The net spin moments per atom were calculated for 13 crystals that contain cobalt. The method is LDA. The program is FLEUR. The geometries used here were relaxed with another method, PBEsol. The mean atomic mass comes from the formula, not from the calculations.

```
crystal        structure  net moment per atom (μB)  mean atomic mass (u)
MnCo3         Cu3Au type                     0.000                  57.9
FeCo3Si4              R3                     0.046                  43.1
CoW              WC type                     0.133                 121.4
TiTaCoRu            Pmmm                     0.269                  97.2
FeCoSn2           P6/mmm                     0.358                  88.0
AlCo3               Pmmn                     0.838                  50.9
Co2PtIr             C2/m                     0.883                 126.3
MnCoSb      half-Heusler                     0.946                  78.5
Co4PdPt2Ir          P2/c                     1.007                 115.6
Fe2CoNi9            Cmmm                     1.063                  58.2
FeCo2Si          Heusler                     1.200                  50.4
Fe2CoPd             Pmmm                     1.788                  69.3
Mn2CoRh          Heusler                     1.979                  67.9
```

No clear tendency connects the net spin moment per atom with the mean atomic mass in these crystals. The largest value of the net spin moment per atom is 1.979 μB, for Mn2CoRh. The smallest is 0.000 μB, for MnCo3.